## Calculated Fermi velocity, density and lattice parameter a of crystals of the CsCl type

The table below lists the Fermi velocity, density and lattice parameter a of 21 crystals of the CsCl type, all calculated with LDA in Quantum ESPRESSO.

| crystal | mean Fermi velocity (×10⁵ m/s) | density (g/cm³) | a (Å) |
|---|---|---|---|
| CaTl | 9.01 | 7.7 | 3.752 |
| ScCd | 3.12 | 6.5 | 3.433 |
| SiSn | 13.66 | 6.0 | 3.432 |
| TiOs | 8.19 | 14.1 | 3.040 |
| LaAu | 5.92 | 11.2 | 3.679 |
| YAu | 6.05 | 11.0 | 3.511 |
| LaCu | 4.78 | 7.6 | 3.540 |
| BeNi | 4.33 | 6.7 | 2.556 |
| NiAu | 2.67 | 16.0 | 2.980 |
| NiSn | 6.17 | 9.7 | 3.124 |
| ScRu | 5.54 | 7.9 | 3.134 |
| AlPt | 9.27 | 13.2 | 3.038 |
| LaAg | 4.88 | 8.0 | 3.708 |
| GaSi | 14.54 | 5.1 | 3.166 |
| ZnAg | 14.30 | 9.9 | 3.071 |
| ZnAu | 15.37 | 14.7 | 3.091 |
| LaIn | 3.14 | 7.4 | 3.853 |
| YCd | 2.81 | 6.9 | 3.638 |
| MgPd | 6.41 | 7.3 | 3.101 |
| TiSi | 2.66 | 4.4 | 3.052 |
| CoGe | 2.91 | 9.4 | 2.851 |

The Fermi velocity ranges from 2.66 ×10⁵ m/s for TiSi up to 15.37 ×10⁵ m/s for ZnAu. If you compare the density with the Fermi velocity, you will not find any clear pattern here. Only one element differs along the series LaCu 4.78 ×10⁵ m/s, LaAg 4.88 ×10⁵ m/s, LaAu 5.92 ×10⁵ m/s, each time taking the next element down the same group, and each step brings a rise in the Fermi velocity. The 3 crystals that contain silicon have a mean Fermi velocity of 10.29 ×10⁵ m/s, while the rest have a mean of 6.38 ×10⁵ m/s.